For 8 crystals that contain antimony, the density, bulk modulus and formation energy were calculated with MACE-MPA-0 in MACE 0.3.16, and the results are collected in the following table.

| crystal | structure | density (g/cm³) | bulk modulus (GPa) | formation energy (eV/atom) |
|---|---|---|---|---|
| AlGa2InSb4 | R3m | 5.090 | 47.12 | −0.141 |
| Ga3InSbAs2P | Pm | 5.004 | 52.50 | −0.225 |
| BiSbAs2O10 | P-1 | 5.160 | 54.84 | −1.246 |
| AlIn4SbP4 | Cm | 4.521 | 65.66 | −0.247 |
| Al2Ga4SbP5 | Cm | 3.811 | 78.78 | −0.408 |
| SrCaSb4O12 | P-31m | 5.142 | 94.37 | −2.098 |
| Sr2SbPO6 | Fm-3m | 5.460 | 131.08 | −2.217 |
| LiAgSb2O6 | R32 | 6.375 | 144.65 | −1.401 |

Of all entries, the bulk modulus of LiAgSb2O6 is the highest, with 144.65 GPa. The bulk modulus of AlGa2InSb4 is the lowest, with 47.12 GPa. As a rule, though not without exceptions, the crystals with the higher formation energies are those with the lower bulk moduli.

Comparison of AlIn4SbP4 with BiSbAs2O10 shows a departure from this pattern. The formation energy of AlIn4SbP4 is higher (−0.247 eV/atom compared with −1.246 eV/atom), whereas its bulk modulus is higher (65.66 GPa compared with 54.84 GPa). The 3 crystals that contain indium have a mean bulk modulus of 55.09 GPa, while the mean for the remaining crystals is 100.74 GPa.